**Maximum gap near the Fermi level, change in volume per atom and distance to the site's neighbours in point defects in crystals that contain gallium**

The table holds the maximum gap near the Fermi level, change in volume per atom and distance to the site's neighbours of 9 point defects in crystals that contain gallium. All values are my own calculations with r2SCAN, run in VASP 6.6.1.

| crystal | crystal structure | defect | max. gap near the Fermi level (eV) | change in volume (%) | mean distance to neighbours (Å) |
|---|---|---|---|---|---|
| GaAgTe2 | I-42d | 25% Hg | 0.5 | 2.0 | 2.809 |
| Ga4InP5 | R3m | 8.33% Zn | 1.6 | −0.4 | 2.369 |
| Sc3Al2GaN6 | Cm | 16.7% O | 2.2 | −2.7 | 2.012 |
| GaAgSe2 | I-42d | 12.5% Pb | 0.5 | 2.9 | 2.788 |
| Al3Ga4SbAs6 | I-4m2 | 16.7% C | 0.8 | −8.4 | 2.134 |
| Al2Ga3As2P3 | Cm | Ge-doped, cell of 30 atoms | 1.5 | 0.5 | 2.446 |
| Al5Ga3N8 | Cm | 12.5% C | 2.3 | 2.1 | 1.986 |
| Al2GaInSb4 | Cm | 6.25% Te | 0.7 | 1.1 | 2.838 |
| AlGa2InO6 | R3 | Si-doped, cell of 40 atoms | 3.2 | 0.1 | 1.854 |

Crystals with a larger distance to the site's neighbours mostly have a smaller maximum gap near the Fermi level, though not without exceptions. An exception I find is Al2GaInSb4 with 6.25% Te, whose distance to the site's neighbours (2.838 Å) is larger than that of GaAgSe2 with 12.5% Pb (2.788 Å) while its maximum gap near the Fermi level (0.7 eV) is larger than that of GaAgSe2 with 12.5% Pb (0.5 eV).